Films with (11-20) faces, computed minimum direct gap, electron affinity and ionisation energy

This table holds minimum direct gap, electron affinity and ionisation energy for 11 films with (11-20) faces, all calculated in SIESTA at the WC level. Structures were relaxed beforehand with PBE.

| crystal | crystal structure | film | minimum direct gap (eV) | electron affinity (eV) | ionisation energy (eV) |
|---|---|---|---|---|---|
| LaYO3(11-20) | P3m1 | 5.7 Å | 3.212 | 0.595 | 3.6 |
| BaPbSeS(11-20) | R3m | 6.8 Å | 1.185 | 2.567 | 3.8 |
| AlInBAs3(11-20) | P3m1 | 5.9 Å | 0.503 | 4.224 | 4.5 |
| SiC(11-20) | wurtzite | 6.2 Å, H-capped | 3.339 | 1.955 | 5.3 |
| GaAlP2(11-20) | R3m | 7.8 Å | 1.679 | 4.149 | 5.4 |
| ZnCdTe2(11-20) | P3m1 | 9.0 Å | 1.850 | 3.626 | 5.5 |
| MgZnO2(11-20) | P3m1 | 6.6 Å | 2.325 | 3.303 | 5.6 |
| ZnAlInO4(11-20) | R3m | 4.9 Å | 1.304 | 4.420 | 5.7 |
| CsK3Cl4(11-20) | R-3m | 4.6 Å | 5.210 | 0.511 | 5.7 |
| Na2TaNbO6(11-20) | R-3 | 11.1 Å | 2.717 | 3.552 | 6.2 |
| BN(11-20) | wurtzite | 6.4 Å | 3.941 | 2.959 | 6.5 |

- Electron affinity and minimum direct gap tend to move in opposite directions: where electron affinity is larger, minimum direct gap is usually smaller.
- ZnCdTe2(11-20) and BaPbSeS(11-20) go against this tendency. ZnCdTe2(11-20) has the larger electron affinity (3.626 eV against 2.567 eV), yet its minimum direct gap is larger: 1.850 eV against 1.185 eV.
- BN(11-20) is also an exception: it has the larger electron affinity (2.959 eV against 0.595 eV for LaYO3(11-20)), yet its minimum direct gap is larger, at 3.941 eV against 3.212 eV.
- Mean electron affinity: 4.264 eV for the 3 crystals that contain aluminium, 2.384 eV for the rest.